The table lists 11 films that contain silicon with their surface energy, density of states near the Fermi level and work function, calculated with PBE in VASP 6.6.1.

```
crystal         crystal structure    film  surface energy (J/m²)  DOS within 0.2 eV of the Fermi level (states/eV per atom)  work function (eV)
CaMnSi(100)                P4/nmm   3.9 Å                  1.159                                                       0.86               2.633
MnIrSi(010)                  Pnma   3.9 Å                  2.081                                                       0.84               4.640
VWSi4(100)                   C2/m   7.9 Å                  2.260                                                       0.77               4.293
ZrHfSi4(100)                 Pmma   3.7 Å                  1.569                                                       0.60               4.237
HfPtSi2(010)               Pmn2_1  11.5 Å                  1.707                                                       0.57               3.821
PtIrSiGe(010)              P2_1/m   3.7 Å                  1.096                                                       0.48               4.621
PdPtSi2(010)               Pmc2_1  12.1 Å                  1.868                                                       0.48               4.760
NbReSi4(100)                 C2/m  15.9 Å                  1.930                                                       0.40               5.085
NiPdSi2(100)               Pmn2_1  10.2 Å                  1.469                                                       0.39               4.653
NiSi(010)                    Pnma  10.2 Å                  1.831                                                       0.36               4.798
ZnIr2Si2(0001)              P-3m1  16.5 Å                  1.321                                                       0.35               5.077
```

NbReSi4(100) has the largest work function (5.085 eV) and CaMnSi(100) the smallest work function (2.633 eV). A tendency is seen for the work function to be smaller in crystals whose density of states near the Fermi level is higher. An exception is MnIrSi(010): its density of states near the Fermi level is higher than that of HfPtSi2(010) (0.84 states/eV per atom against 0.57 states/eV per atom), yet its work function is larger (4.640 eV against 3.821 eV).